# Table of minimum direct gaps: crystals of three elements

The table below lists the minimum direct gaps of 9 crystals of three elements, as calculated with revPBE+D3(BJ) in GPAW. The calculations use structures that had previously been relaxed with PBE+D3(BJ). The mean atomic mass is not a result of the calculations. It follows directly from the chemical formula.

| crystal | structure | minimum direct gap (eV) | mean atomic mass (u) |
|---|---|---|---|
| Mg2SnBr6 | C2/m | 3.18 | 72 |
| MgPb3I8 | P2/m | 2.67 | 138 |
| Ca4AsI5 | I4/mmm | 1.99 | 87 |
| ZnCdCl4 | C2/m | 3.98 | 53 |
| CuAgI2 | P2_1/m | 1.20 | 106 |
| Ca4BiI5 | I4/mmm | 1.74 | 100 |
| ZnCd2Cl6 | C2/m | 3.89 | 56 |
| AgAuBr2 | P3m1 | 0.42 | 116 |
| SnPbO2 | P4/nmm | 1.67 | 89 |

There is a tendency for mean atomic mass and minimum direct gap to run in opposite directions: a higher mean atomic mass generally comes with a smaller minimum direct gap. Not every pair fits, however. For MgPb3I8 and SnPbO2 the mean atomic mass is 138 u and 89 u, and the minimum direct gap is 2.67 eV and 1.67 eV, so the higher mean atomic mass here goes with the larger minimum direct gap.